This table lists 13 crystals that contain thallium with their formation energy and mean nearest-neighbour distance. All values were calculated with r2SCAN in VASP.

| crystal | formation energy (eV/atom) | mean nearest-neighbour distance (Å) |
|---|---|---|
| VTlF8 (Amm2) | -2.515 | 1.9055 |
| ScTlCu2O4 (P-3m1) | -1.631 | 1.9183 |
| SrNbTlWO6 (F-43m) | -2.494 | 2.1590 |
| Nb4TlO5F (P4/mmm) | -2.380 | 2.1780 |
| Ba3Tl2O6 (I4/mmm) | -1.983 | 2.3014 |
| AlGaTlP3 (P3m1) | -0.320 | 2.3971 |
| AlTlCdTe4 (I-4) | -0.426 | 2.7048 |
| InTlS2 (I4/mcm) | -0.687 | 2.7113 |
| Tl3Ru (P4_2/mnm) | 0.164 | 2.7371 |
| YMgTl (P-62m) | -0.468 | 3.0185 |
| Mg10GaTl (C2) | -0.024 | 3.0643 |
| LiTl2SbI6 (Fm-3m) | -0.787 | 3.1580 |
| SrTl (CsCl type) | -0.515 | 3.5258 |

Crystals with a higher formation energy mostly have a larger mean nearest-neighbour distance as well, though the rule does not hold for every pair. Not every pair follows this. AlGaTlP3 has a higher formation energy than LiTl2SbI6, -0.320 eV/atom against -0.787 eV/atom, yet its mean nearest-neighbour distance is smaller: 2.3971 Å against 3.1580 Å. For the crystals that contain oxygen, 4 in number, the mean formation energy is -2.122 eV/atom. The rest come to -0.620 eV/atom.